Calculations with PBE+D3(BJ) in VASP were made for 7 selenium-doped crystals that contain bromine, and the maximum gap near the Fermi level and maximum atomic spin moment obtained from them are listed below.

\begin{tabular}{lrrrr}
\hline
crystal & crystal structure & defect & max. gap near the Fermi level (eV) & max. spin moment of an atom (μB) \\
\hline
Ir2Br3Cl3 & Pm & Se-doped, cell of 32 atoms & 0.559 & 0.340 \\
MgBr2 & CdI2 type & Se-doped, −0.5\% biaxial strain in the (0001) plane, cell of 27 atoms & 3.422 & 0.452 \\
MgCdI2Br2 & Pmm2 & Se-doped, cell of 24 atoms & 1.882 & 0.485 \\
ZrHfBr8 & P2 & Se-doped, cell of 40 atoms & 1.682 & 0.483 \\
BeBr2 & Ibam & Se-doped, cell of 30 atoms & 3.991 & 0.486 \\
GaSBr & Pmmn & Se-doped, cell of 24 atoms & 0.877 & 0.441 \\
CdHgBr4 & P-4m2 & Se-doped, +0.75\% biaxial strain in the (001) plane, cell of 24 atoms & 1.065 & 0.478 \\
\hline
\end{tabular}

As a tendency, the maximum gap near the Fermi level increased along with the maximum atomic spin moment across the table. This did not hold for Se-doped ZrHfBr8 and Se-doped MgBr2. The maximum atomic spin moment of Se-doped ZrHfBr8 was larger (0.483 μB against 0.452 μB), while its maximum gap near the Fermi level was smaller (1.682 eV against 3.422 eV). With a maximum atomic spin moment of 0.485 μB for Se-doped MgCdI2Br2 and 0.486 μB for Se-doped BeBr2, the two were almost equal in this respect, yet their maximum gap near the Fermi level differed clearly, at 1.882 eV against 3.991 eV.